**Calculated elastic constant C11, lattice parameter a and elastic constant C33 for crystals of space group R-3m that contain copper**

This section reports calculated elastic constant C11, lattice parameter a and elastic constant C33 for 7 crystals of space group R-3m that contain copper. All values come from MEAM calculations carried out in LAMMPS 22 Jul 2025.

```
crystal	C11 (GPa)	a (Å)	C33 (GPa)
Cu4Pt	274.0	2.620	219.2
Cu3Pt2	299.1	2.674	235.6
CuAg	179.4	2.821	237.3
CoCu3	263.3	2.535	264.1
NiCu4	253.5	2.542	271.6
Co3Cu4	289.7	2.521	278.4
CoCu	302.2	2.516	286.7
```

The largest lattice parameter a in the table belongs to CuAg (2.821 Å). The smallest lattice parameter a belongs to CoCu (2.516 Å). There is a general tendency for the lattice parameter a to be smaller where the elastic constant C33 is higher, although the pattern is not strict. One departure from the trend involves CuAg and Cu4Pt. The elastic constant C33 is 237.3 GPa for CuAg and 219.2 GPa for Cu4Pt, whereas the lattice parameter a is 2.821 Å and 2.620 Å respectively, so the lattice parameter a of CuAg is larger despite its higher elastic constant C33.